## Crystals that contain copper: density, density of states near the Fermi level and volume per atom

For 6 crystals that contain copper, density, density of states near the Fermi level and volume per atom were calculated with PBE+D3 using Quantum ESPRESSO 7.5. The results are listed below. The mean atomic mass needs no calculation. It is fixed by the formula.

| crystal | structure | mean atomic mass (u) | density (g/cm³) | DOS within 0.2 eV of the Fermi level (states/eV per atom) | volume per atom (Å³) |
|---|---|---|---|---|---|
| Cu3Au | Cu3Au type | 96.90 | 12.57 | 0.282 | 12.80 |
| Cu3As | Cu3Au type | 66.39 | 8.81 | 0.286 | 12.51 |
| AlCu | P4/mmm | 45.26 | 5.84 | 0.323 | 12.87 |
| MgCuSb | half-Heusler | 69.87 | 5.98 | 0.140 | 19.40 |
| CaCuO2 | P4/mmm | 33.91 | 4.81 | 0.179 | 11.69 |
| CdCuSb | half-Heusler | 99.24 | 7.96 | 0.311 | 20.71 |

At the top of the volume per atom range is CdCuSb with 20.71 Å³. At the bottom is CaCuO2 with 11.69 Å³. Volume per atom and mean atomic mass tend to rise together: where volume per atom is larger, mean atomic mass is usually higher.

AlCu and Cu3Au do not fit this pattern. Volume per atom is larger for AlCu (12.87 Å³ against 12.80 Å³), while its mean atomic mass is lower (45.26 u against 96.90 u). Cu3Au and AlCu have nearly the same volume per atom, 12.80 Å³ and 12.87 Å³, but clearly different mean atomic mass: 96.90 u against 45.26 u.